The table below lists the elastic constant C11, basal-plane Drude plasma energy and Poisson's ratio of 15 crystals of space group P-6m2, all calculated with r2SCAN in the unnamed code.

```
crystal   C11 (GPa)  basal-plane Drude plasma energy (eV)  Poisson's ratio
SrCdSi        113.3                                   3.1            0.231
TiAl2Cu       194.8                                   5.1            0.233
TiNb2N3       577.3                                   3.2            0.236
Nb2AsP        259.5                                   1.7            0.241
Nb2VCN2       551.1                                   4.4            0.244
Mo2AsP        325.8                                   4.9            0.245
Nb2WCN2       575.6                                   2.5            0.247
Mo2SiP        320.0                                   4.5            0.253
NbAlC2        479.8                                   2.1            0.255
TaMoC2        569.1                                   5.2            0.260
TiNb2CN2      526.4                                   4.3            0.269
W2SiGe        295.8                                   3.2            0.274
ZrMoN2        498.5                                   3.0            0.290
InCu2Sb       129.3                                   7.3            0.317
ZrVC2         260.9                                   2.6            0.335
```

There is no clear trend linking basal-plane Drude plasma energy and elastic constant C11 among these crystals. Among the 6 crystals that contain niobium, the mean basal-plane Drude plasma energy is 3.0 eV. The remaining crystals average 4.3 eV. No crystal in the table exceeds the basal-plane Drude plasma energy of InCu2Sb, at 7.3 eV, and none falls below that of Nb2AsP, at 1.7 eV.